# Crystals that contain carbon: density, minimum direct gap and volume per atom

This table summarizes density, minimum direct gap and volume per atom of 8 crystals that contain carbon, as computed at the PBE level with CP2K 2026.2. No calculation enters the mean atomic mass, which is fixed by the formula.

<table>
<tr><th>crystal</th><th>structure</th><th>density (g/cm³)</th><th>mean atomic mass (u)</th><th>minimum direct gap (eV)</th><th>volume per atom (Å³)</th></tr>
<tr><td>MgCO3</td><td>R-3c</td><td>2.842</td><td>16.86</td><td>5.58</td><td>9.9</td></tr>
<tr><td>SnCN2</td><td>R-3m</td><td>3.871</td><td>39.68</td><td>1.73</td><td>17.0</td></tr>
<tr><td>Si4SnC5</td><td>I-4m2</td><td>4.185</td><td>29.11</td><td>1.50</td><td>11.6</td></tr>
<tr><td>VGaC2</td><td>P6_3mc</td><td>4.930</td><td>36.17</td><td>1.06</td><td>12.2</td></tr>
<tr><td>Ge2C3</td><td>R-3m</td><td>5.348</td><td>36.26</td><td>0.34</td><td>11.3</td></tr>
<tr><td>LaYCO</td><td>R3m</td><td>6.102</td><td>63.96</td><td>0.24</td><td>17.4</td></tr>
<tr><td>Si3Pb2C5</td><td>R3m</td><td>6.880</td><td>55.87</td><td>1.07</td><td>13.5</td></tr>
<tr><td>TaGaC2</td><td>R3m</td><td>8.361</td><td>68.67</td><td>1.59</td><td>13.6</td></tr>
</table>

The largest volume per atom in the table belongs to LaYCO (17.4 Å³), the smallest to MgCO3 (9.9 Å³). Where the mean atomic mass is higher, the volume per atom is usually larger too. This does not hold for Ge2C3 and Si4SnC5: Ge2C3 has the higher mean atomic mass (36.26 u against 29.11 u), but its volume per atom is smaller (11.3 Å³ against 11.6 Å³). As PBE usually overestimates volumes slightly, the densities obtained are slightly too low.